Computed mean nearest-neighbour distance and ionisation energy for films that contain arsenic

Each row of the table is one of 7 films that contain arsenic, and the columns give the mean nearest-neighbour distance and ionisation energy. These values were obtained by calculation with PBEsol in the unnamed plane-wave code.

```
crystal            crystal structure                   film  mean nearest-neighbour distance (Å)  ionisation energy (eV)
Ga5SbAs4(010)                     Cm                  6.1 Å                               2.4626                    4.91
GaAl3As4(11-20)                P-3m1                  5.6 Å                               2.4501                    5.12
Ga3AlAs4(11-20)                  R3m                  6.0 Å                               2.4423                    5.10
Al5SbAs3P(11-20)                 R3m                  6.1 Å                               2.4367                    5.16
GaAs(11-20)                 wurtzite                 10.0 Å                               2.4288                    5.11
Cd2Ge2As3P(110)                    –  8 Å, P at the surface                               2.4170                    5.13
ZnAl4As4Se(11-20)                R3m                  4.0 Å                               2.3814                    5.63
```

For ionisation energy, the table runs from 4.91 eV for Ga5SbAs4(010) up to 5.63 eV for ZnAl4As4Se(11-20). A crystal with a larger mean nearest-neighbour distance will, more often than not, have a lower ionisation energy.

Not every pair follows this rule. GaAl3As4(11-20) has a larger mean nearest-neighbour distance than Ga3AlAs4(11-20) (2.4501 Å against 2.4423 Å), yet its ionisation energy is higher: 5.12 eV against 5.10 eV. Splitting the table helps here. Crystals that contain gallium, 4 in all, average 5.06 eV in ionisation energy, and the rest average 5.31 eV.